# Results for crystals that contain selenium: volume per atom and band gap

For 9 crystals that contain selenium, the volume per atom and band gap were calculated with r2SCAN+D3(BJ), using the unnamed code. The values are collected below.

| crystal | volume per atom (Å³) | band gap (eV) |
|---|---|---|
| Se2C (Pnma) | 29.2 | 2.26 |
| Sb2TeSe2 (R-3m) | 28.8 | 0.51 |
| MoSeS (P-6m2) | 19.1 | 0.64 |
| Hf4TiSe8S2 (P3m1) | 24.0 | 0.24 |
| AsSe2 (C2) | 26.5 | 1.31 |
| Pd4Se7S (P3m1) | 19.4 | 0.00 |
| ZnCd3Se4 (P-43m) | 26.7 | 1.23 |
| Na4SeSO8 (F222) | 12.9 | 4.70 |
| ZrSe2 (P4_2/nmc) | 23.7 | 0.75 |

Of the crystals in the table, Na4SeSO8 has the largest band gap, 4.70 eV, and Pd4Se7S the smallest, 0.00 eV. The band gaps do not follow the volumes per atom in any clear way in these data.